Calculated maximum zone-centre phonon frequency without LO shift, minimum optical phonon frequency and minimum direct gap across crystals of space group P-3m1

Covered here: 17 crystals of space group P-3m1, each with its maximum zone-centre phonon frequency without LO shift, minimum optical phonon frequency and minimum direct gap as calculated by PBEsol in the unnamed plane-wave code.

```
crystal     max. phonon at Γ, no LO shift (cm⁻¹)  min. optical phonon at Γ (cm⁻¹)  minimum direct gap (eV)
Cs5RbI6                                       87                               18                    3.875
Cs5RbBr6                                     107                               21                    4.300
Cs5RbCl6                                     151                               24                    4.917
Cs5RbF6                                      236                               26                    5.735
Mg3Sb2                                       246                               75                    1.090
BaCd2P2                                      257                               68                    0.825
Sb2O3                                        441                             −149                    0.724
As2O3                                        482                             −226                    1.676
Si5Ge                                        495                               54                    0.733
LaYO3                                        543                               71                    3.862
K2GeF6                                       583                               67                    6.104
AlGaCu2O4                                    774                               62                    2.120
Ba3HfTi2O9                                   777                              −56                    2.310
BaSr2Zr3O9                                   814                             −139                    3.478
BaSr2Hf3O9                                   826                             −126                    3.814
Cs2PdC2                                     1826                               26                    1.714
Y2CN2O2                                     2112                              120                    3.923
```

Values of minimum direct gap range from 0.724 eV for Sb2O3 up to 6.104 eV for K2GeF6. Sorted by minimum direct gap, the crystals fall in no recognizable order of minimum optical phonon frequency. Along the series Cs5RbF6 5.735 eV, Cs5RbCl6 4.917 eV, Cs5RbBr6 4.300 eV, Cs5RbI6 3.875 eV, only one element changes, moving down its group, and the minimum direct gap falls at each step.

A negative phonon frequency in the table represents an imaginary frequency. This shows that the structure is not stable in its present form. These calculations leave open whether each crystal can be made. Some are known only on paper.